Calculated substitution energy and maximum gap near the Fermi level of point defects in crystals that contain sulfur

The substitution energy and maximum gap near the Fermi level of 16 point defects in crystals that contain sulfur are listed below. They were computed with GPAW, using PBE+D3(BJ).

```
crystal      crystal structure                      defect  substitution energy (eV)  max. gap near the Fermi level (eV)
ZrHfS4                    C2/m  Bi-doped, cell of 36 atoms                     4.830                                0.82
Hf5Se4S6                  P3m1  Bi-doped, cell of 45 atoms                     4.652                                0.21
MoSeS                       Cm  As-doped, cell of 24 atoms                     1.817                                0.44
Ga3InS4                   P3m1  Si-doped, cell of 32 atoms                     1.648                                1.03
W3MoSe2S6                   Pm  Br-doped, cell of 24 atoms                     1.628                                0.44
WMoTeS3                   P3m1   P-doped, cell of 24 atoms                     1.499                                0.33
Mo4Te3Se2S3                 Cm  Bi-doped, cell of 24 atoms                     1.146                                0.20
Ga2SeS                    P3m1  Te-doped, cell of 32 atoms                     0.951                                1.03
Pt3SnSe2S6                P3m1  Cl-doped, cell of 36 atoms                     0.541                                0.22
MoTeS                   P6_3mc   W-doped, cell of 24 atoms                     0.392                                0.38
Sn4Se3S5                    Cm   I-doped, cell of 24 atoms                    −0.122                                0.70
SbSI                      Pnma  Br-doped, cell of 24 atoms                    −0.202                                1.56
SnSeS                     P3m1  Cl-doped, cell of 36 atoms                    −0.402                                0.42
WMoS4                    P-6m2  Nb-doped, cell of 24 atoms                    −0.683                                0.45
W4Se3S5                   P3m1  Nb-doped, cell of 36 atoms                    −0.732                                0.25
WSeS                     P-6m2  Nb-doped, cell of 24 atoms                    −1.006                                0.72
```

No clear link between the substitution energy and the maximum gap near the Fermi level can be seen here. The maximum gap near the Fermi level of Br-doped SbSI is 1.56 eV, the largest in the table. The maximum gap near the Fermi level of Bi-doped Mo4Te3Se2S3 is 0.20 eV, the smallest.

Among the crystals, 3 contain tellurium. Their mean maximum gap near the Fermi level is 0.30 eV, against 0.64 eV for the rest. Si-doped Ga3InS4 and Br-doped W3MoSe2S6 have nearly the same substitution energy, 1.648 eV and 1.628 eV. Their maximum gap near the Fermi level differs clearly, 1.03 eV against 0.44 eV.

All defects here carry no charge. The energies refer to exchange of atoms with the pure elements.